Listed below are the calculated density and volume per atom of 21 crystals of three elements. The calculations were done with PET-MAD-S 1.6+D3(BJ) in UPET 0.3.1. The mean atomic mass in the table is not a result of the calculations. It follows directly from the chemical formula.

```
crystal   structure  density (g/cm³)  mean atomic mass (u)  volume per atom (Å³)
Ba3BiN        Pm-3m            6.417                127.00                  32.9
GeSnTe4         I-4            5.552                116.96                  35.0
GaInSb2          P1            5.662                107.02                  31.4
WMoSe4         Pmma            7.910                 99.28                  20.8
W3TeS5           Cm            8.003                 93.27                  19.4
RbInBr4      P2_1/c            4.250                 86.65                  33.9
TaNbP2           P1            8.946                 83.95                  15.6
Zr4As4C      I4/mmm            4.822                 75.18                  25.9
Ga3Se2S          Cm            4.725                 66.53                  23.4
Mo4Se3S5         Cm            5.747                 65.08                  18.8
Zr3Se2S4        P-1            4.354                 62.21                  23.7
MgZnSe2         R3m            4.273                 61.91                  24.1
Mo2SeS3        Pmm2            5.505                 61.18                  18.5
TiBr2Cl2         P2            3.380                 55.71                  27.4
CaPbF4       P4/nmm            5.858                 53.88                  15.3
TaNbO5           Cm            6.078                 50.55                  13.8
ZnGa2S4         I-4            3.850                 47.58                  20.5
ZrTeO4         Cmmm            5.835                 47.14                  13.4
BaCaF4         R-3m            4.269                 42.23                  16.4
BaCa2F6        Immm            3.988                 36.83                  15.3
CdCO3          R-3c            5.028                 34.48                  11.4
```

The volume per atom is largest for GeSnTe4 (35.0 Å³) and smallest for CdCO3 (11.4 Å³). In most cases, a higher mean atomic mass goes together with a larger volume per atom. The trend does not hold for W3TeS5 and TiBr2Cl2. Although W3TeS5 has the higher mean atomic mass of the two (93.27 u against 55.71 u), its volume per atom is smaller than that of TiBr2Cl2 (19.4 Å³ against 27.4 Å³). Here, too, the tendency does not hold for TaNbP2 compared with MgZnSe2. With 83.95 u, TaNbP2 has the higher mean atomic mass of the two (against 61.91 u for MgZnSe2), but its volume per atom, 15.6 Å³, is smaller than that of MgZnSe2, 24.1 Å³.